# Density of states near the Fermi level and substitution energy of phosphorus-doped crystals that contain tin

Below are 7 phosphorus-doped crystals that contain tin. For each, the table gives density of states near the Fermi level and substitution energy, calculated with r2SCAN in GPAW.

```
crystal,crystal structure,defect,DOS within 0.4 eV of the Fermi level (states/eV per atom),substitution energy (eV)
Nb2SnC,P6_3/mmc,"P-doped, cell of 32 atoms",0.482,0.649
GeSn,P3m1,"P-doped, cell of 24 atoms",0.171,0.294
Si2GeSnC2,P3m1,"P-doped, cell of 24 atoms",0.108,-1.070
Si4GeSn,Cm,"P-doped, cell of 36 atoms",0.102,0.194
Si4Ge3Sn,P3m1,"P-doped, cell of 32 atoms",0.153,0.505
Si4Ge3SnC2,Cm,"P-doped, cell of 30 atoms",0.094,-0.178
Si7Sn,P3m1,"P-doped, cell of 32 atoms",0.137,0.269
```

The highest density of states near the Fermi level belongs to P-doped Nb2SnC (0.482 states/eV per atom). The lowest density of states near the Fermi level belongs to P-doped Si4Ge3SnC2 (0.094 states/eV per atom). There is a tendency here. Crystals with a higher substitution energy mostly show a higher density of states near the Fermi level too. One exception is P-doped Si4GeSn compared with P-doped Si2GeSnC2. The substitution energy of P-doped Si4GeSn is higher (0.194 eV against −1.070 eV). Its density of states near the Fermi level, 0.102 states/eV per atom, is still lower than the 0.108 states/eV per atom of P-doped Si2GeSnC2. Two points about the defects. They are neutral, and their energies assume atoms are exchanged with the pure elements.